Band gap and formation energy of crystals that contain cadmium

I calculated band gap and formation energy for 11 crystals that contain cadmium with RPBE, using SIESTA 5.4.2. The results are collected in the table below.

| crystal | band gap (eV) | formation energy (eV/atom) |
|---|---|---|
| CdGeN2 (P3m1) | 0.00 | 0.36 |
| Zn5Cd2Ni5 (P-3m1) | 0.00 | 0.00 |
| Mg2CdPb (Pmm2) | 0.00 | -0.05 |
| Mg3Cd (P6_3/mmc) | 0.00 | -0.08 |
| CdHgTeSe (R3m) | 0.00 | -0.42 |
| La2CdPb (Amm2) | 0.00 | -0.43 |
| Cd3Pb3Te3Se2S (Cm) | 0.35 | -0.44 |
| Cd3HgSe2S2 (P3m1) | 0.35 | -0.61 |
| Ba3Cd2Sb4 (C2/m) | 0.00 | -0.84 |
| ZnCdO2 (P3m1) | 0.25 | -1.26 |
| ZnAl4CdO8 (F-43m) | 3.11 | -2.37 |

- As a rule, the formation energy is lower where the band gap is larger, though not in every case.
- Cd3Pb3Te3Se2S and Ba3Cd2Sb4 are an exception. Cd3Pb3Te3Se2S has the larger band gap (0.35 eV against 0.00 eV). Yet its formation energy is higher, at -0.44 eV/atom against -0.84 eV/atom.
- Among the entries, 3 crystals contain zinc. Their mean formation energy comes to -1.21 eV/atom, while the remaining crystals give -0.31 eV/atom.
- I find the highest formation energy for CdGeN2 (0.36 eV/atom) and the lowest for ZnAl4CdO8 (-2.37 eV/atom).